This table contains maximum atomic spin moment and formation energy of 13 crystals of space group Pm. The values come from PBE calculations run in GPAW. Mean atomic mass is given for reference and is fixed by the formula of each crystal.

| crystal | mean atomic mass (u) | max. spin moment of an atom (μB) | formation energy (eV/atom) |
|---|---|---|---|
| Hf2TiVO8 | 48.6 | 0.93 | −2.964 |
| MgCdCo2O4 | 39.8 | 2.47 | −1.168 |
| Hf2TiVS8 | 59.4 | 0.99 | −1.147 |
| Hf2TiVSe8 | 90.6 | 1.17 | −0.900 |
| Mn4RhIr3Si4 | 84.3 | 3.29 | −0.511 |
| FeNiP | 48.5 | 1.97 | −0.485 |
| V2NiPt3Si2 | 100.2 | 0.94 | −0.466 |
| Mg3CdNi2Te6 | 89.0 | 0.71 | −0.424 |
| Cd4Fe2Te3Se3 | 98.4 | 3.21 | −0.264 |
| Fe2NiOsB4 | 50.5 | 1.44 | −0.247 |
| FeMoSbP | 76.1 | 1.07 | −0.156 |
| Fe4CoNi4Pt | 71.2 | 2.79 | −0.055 |
| CoIr | 125.6 | 1.71 | 0.054 |

In this table, formation energy and maximum atomic spin moment appear unrelated. Of the crystals listed, 4 contain vanadium. Their mean maximum atomic spin moment is 1.01 μB, against 2.07 μB for the others.